### A look at Young's modulus and volume per atom in crystals that contain thallium

For 13 crystals that contain thallium, we calculated the Young's modulus and volume per atom with PET-OMat-S, using UPET, and gathered the results in the table.

\begin{tabular}{lrr}
\hline
crystal & Young's modulus (GPa) & volume per atom (Å³) \\
\hline
GaTlTe2 (I4/mcm) & 28 & 32.489 \\
Y3ZnTlAsP3 (R3m) & 29 & 31.007 \\
Tl3BrCl2 (P-6m2) & 14 & 35.923 \\
Li2TlPb (Heusler) & 38 & 21.910 \\
Sc2TlBi3 (P-6m2) & 13 & 31.285 \\
LuMgIn3Tl3 (P-4m2) & 30 & 26.205 \\
Tl2MoO6 (P-31m) & 145 & 13.247 \\
Tl2SiF6 (Fm-3m) & 14 & 17.970 \\
InTlPt10AsP (Pmm2) & 141 & 16.660 \\
TlIr2Si2 (P-3m1) & 43 & 17.427 \\
Li2TlAg (Heusler) & 35 & 18.032 \\
Mn3Zn2Tl (P4/mmm) & 71 & 15.835 \\
Y3ZnTlAs2P2 (Cmm2) & 19 & 31.637 \\
\hline
\end{tabular}

Crystals with a higher Young's modulus tend to have a smaller volume per atom, though not in every case. Not every crystal fits. Y3ZnTlAsP3 has a Young's modulus of 29 GPa and Tl2SiF6 one of 14 GPa, so the Young's modulus of Y3ZnTlAsP3 is higher. Yet the volume per atom of Y3ZnTlAsP3 is larger: 31.007 Å³ against 17.970 Å³.

Likewise, GaTlTe2 has a higher Young's modulus than Sc2TlBi3 (28 GPa and 13 GPa respectively), yet its volume per atom is larger: 32.489 Å³, compared with 31.285 Å³ for Sc2TlBi3. No crystal in the table exceeds the Young's modulus of Tl2MoO6, at 145 GPa, and none falls below that of Sc2TlBi3, at 13 GPa.